Work function and density of states near the Fermi level for a set of films that contain gallium

Calculated with PBE in VASP 6.6.1, the work function and density of states near the Fermi level of 7 films that contain gallium are summarized in the following table.

```
crystal	crystal structure	film	work function (eV)	DOS within 0.2 eV of the Fermi level (states/eV per atom)
AlGaCo2(110)	P4/mmm	6.1 Å	4.8	0.942
Ta2Ga3(100)	P4/m	16.0 Å	4.2	0.508
Li3GaIn(11-20)	–	9 Å, In at the surface	3.8	0.304
LiHfGa(11-20)	P-6m2	11.0 Å	3.9	1.006
Al5GaCo(001)	–	13 Å, Ga at the surface	4.1	0.449
GaAu(100)	Pnma	15.5 Å	4.3	0.335
Ga3Pd7(010)	C2/m	6.2 Å	4.6	0.393
```

Among the crystals listed, the largest work function is found for AlGaCo2(110), at 4.8 eV, while Li3GaIn(11-20) has the smallest, at 3.8 eV. No clear relation between density of states near the Fermi level and work function is apparent in this table.